Table of mean nearest-neighbour distance, effective electron mass and band gap for crystals that contain potassium

Here 8 crystals that contain potassium are compared by their mean nearest-neighbour distance, effective electron mass and band gap, each value calculated with PBEsol as implemented in VASP 6.6.1.

| crystal | structure | mean nearest-neighbour distance (Å) | electron mass (mₑ) | band gap (eV) |
|---|---|---|---|---|
| CsKPtC2 | P2/c | 2.1359 | 0.3 | 1.07 |
| K3Ca2Cl7 | I4/mmm | 2.7920 | 0.5 | 4.74 |
| CsKPO3F | Pnma | 1.9268 | 0.5 | 4.73 |
| CsKS2 | P-62m | 2.6993 | 0.5 | 1.54 |
| KYMgH6 | P3m1 | 2.0227 | 0.5 | 1.72 |
| K2Bi4S7 | C2/c | 2.6545 | 1.0 | 1.15 |
| K6InAuS4 | R-3 | 2.7884 | 1.5 | 0.77 |
| KLaTiSnO6 | F-43m | 2.1197 | 2.8 | 2.95 |

For this set, knowing mean nearest-neighbour distance tells us little about effective electron mass. The effective electron mass ranges from 0.3 mₑ for CsKPtC2 up to 2.8 mₑ for KLaTiSnO6. With PBEsol, calculated band gaps usually come out smaller than the measured values.